Results for crystals that contain nitrogen: Young's modulus, elastic constant C33 and density

Calculated with PET-OMat-S in UPET 0.3.1, the Young's modulus, elastic constant C33 and density of 7 crystals that contain nitrogen are collected in the table below.

```
crystal,structure,Young's modulus (GPa),C33 (GPa),density (g/cm³)
Cu2NCl,P3m1,56,79.72,4.9
TiNbV2N4,P3m1,198,505.74,5.5
ScIn2N3,P3m1,138,176.61,5.6
GaGeN2,P6_3/mmc,173,503.05,5.7
TiVMo2N4,P-6m2,496,701.40,7.4
Nb4VN5,P-6m2,505,726.48,7.7
CrMo3N4,P-3m1,476,682.25,8.5
```

At 8.5 g/cm³, the density of CrMo3N4 is the highest in the set, and at 4.9 g/cm³, that of Cu2NCl is the lowest. The density and the elastic constant C33 mostly rise together across the table. ScIn2N3 and TiNbV2N4 run against this tendency: ScIn2N3 has the higher density (5.6 g/cm³ against 5.5 g/cm³), yet its elastic constant C33 is lower, 176.61 GPa against 505.74 GPa. For ScIn2N3, the density is 5.6 g/cm³ and the elastic constant C33 176.61 GPa. For GaGeN2, these are 5.7 g/cm³ and 503.05 GPa, close in the first but not in the second.